We calculated the density, volume per atom and formation energy of 13 crystals that contain selenium with optB88-vdW, using CP2K. The results are collected in the table. Unlike the other columns, the mean atomic mass followed directly from the formula.

| crystal | structure | density (g/cm³) | volume per atom (Å³) | formation energy (eV/atom) | mean atomic mass (u) |
|---|---|---|---|---|---|
| PtGe3Se2S2 | Imm2 | 6.365 | 20.708 | −0.25 | 79.4 |
| Al3AsSeS2 | Cm | 3.273 | 21.668 | −0.50 | 42.7 |
| TiSnSeS3 | P3m1 | 4.313 | 21.929 | −0.69 | 57.0 |
| Ge5Se7S3 | P3m1 | 4.902 | 22.857 | −0.16 | 67.5 |
| HfW3Te2Se6 | P-6m2 | 8.498 | 23.758 | −0.52 | 121.6 |
| Ge5Te2SeS2 | I4mm | 4.960 | 25.490 | −0.24 | 76.1 |
| HfSn3Se4S4 | Pm | 5.311 | 25.503 | −0.67 | 81.6 |
| W3MoTe6Se2 | Pm | 8.217 | 26.456 | −0.15 | 130.9 |
| Y2TeSe | R-3m | 5.965 | 26.750 | −1.64 | 96.1 |
| Ti2Te3Se | P2_1/m | 5.607 | 27.520 | −0.84 | 92.9 |
| Ti3Te5Se | R3 | 5.754 | 27.594 | −0.88 | 95.6 |
| Sn4PbSe5 | I4/mmm | 6.121 | 29.214 | −0.50 | 107.7 |
| Cd5TeSe4 | I-4m2 | 5.344 | 31.247 | −0.60 | 100.6 |

On the whole, the volume per atom tended to be larger where the mean atomic mass was higher. HfW3Te2Se6 and Ti2Te3Se went against the tendency. The mean atomic mass was higher for HfW3Te2Se6 (121.6 u) than for Ti2Te3Se (92.9 u), while the volume per atom of HfW3Te2Se6 (23.758 Å³) was smaller than that of Ti2Te3Se (27.520 Å³). We split the table into the 6 crystals that contain sulfur and the rest. Their mean volumes per atom were 23.026 Å³ and 27.506 Å³.

Calculations of this kind do not show whether all of these crystals can be made, and some of them exist only on paper.